## Computed Young's modulus, maximum zone-centre phonon frequency without LO shift and transverse speed of sound in crystals of three elements

The table below lists the Young's modulus, maximum zone-centre phonon frequency without LO shift and transverse speed of sound of 11 crystals of three elements. I calculated all values with PBEsol in VASP.

| crystal | structure | Young's modulus (GPa) | max. phonon at Γ, no LO shift (cm⁻¹) | transverse speed of sound (km/s) |
|---|---|---|---|---|
| B2CS | I-42d | 492.47 | 1021.1 | 8.341 |
| Al5GaN6 | Pm | 293.59 | 779.9 | 5.578 |
| Pd2NCl | P-4m2 | 68.84 | 713.2 | 1.828 |
| Al2TeC | P-4m2 | 107.13 | 648.8 | 3.084 |
| Hf3NbC4 | Pm-3m | 494.77 | 597.0 | 4.177 |
| Ga3As2N | I-4m2 | 122.38 | 434.6 | 2.921 |
| Co4Si3Ge | R3 | 297.47 | 426.9 | 3.939 |
| AlIn4As5 | I-4m2 | 72.77 | 338.1 | 2.310 |
| Sc2GeTe4 | I-4m2 | 77.68 | 217.7 | 2.331 |
| HfIrSb | half-Heusler | 200.32 | 178.9 | 2.400 |
| CuAuI2 | R3m | 26.95 | 150.3 | 1.146 |

A higher maximum zone-centre phonon frequency without LO shift tends to come with a higher transverse speed of sound here, although the pattern is not strict. Not every pair fits. The transverse speed of sound of Pd2NCl is lower than that of Co4Si3Ge (1.828 km/s against 3.939 km/s), although the maximum zone-centre phonon frequency without LO shift of Pd2NCl is higher (713.2 cm⁻¹ against 426.9 cm⁻¹). If I take only the 3 crystals that contain carbon, the mean maximum zone-centre phonon frequency without LO shift is 755.6 cm⁻¹. Without them it is 404.9 cm⁻¹.